Density and volume per atom of crystals of space group P6/mmm

For 13 crystals of space group P6/mmm, the density and volume per atom were calculated with revPBE using VASP, and the results are collected in the table. No calculation was needed for the mean atomic mass, which followed from the formula.

```
crystal  density (g/cm³)  mean atomic mass (u)  volume per atom (Å³)
TlBi2               10.3                 207.4                 33.44
Co                   9.1                  58.9                 10.73
Lu                   9.6                 175.0                 30.12
Ru                  11.8                 101.1                 14.27
Ir                  21.1                 192.2                 15.13
Sb                   7.2                 121.8                 27.99
V                    6.1                  50.9                 13.95
CeRh3B2              9.6                  78.4                 13.61
Y                    4.4                  88.9                 33.45
In                   6.6                 114.8                 28.86
Na                   1.0                  23.0                 39.76
Bi                  10.6                 209.0                 32.68
B                    2.7                  10.8                  6.76
```

The mean atomic mass and the density mostly rose together: crystals with a higher mean atomic mass generally showed a higher density. Against this tendency, Lu had a higher mean atomic mass than Ru (175.0 u against 101.1 u) but a density that was lower (9.6 g/cm³ against 11.8 g/cm³). The volume per atom explained the result: 30.12 Å³ for Lu against 14.27 Å³ for Ru. This difference more than made up for the heavier atoms of Lu, so Lu was the less dense crystal.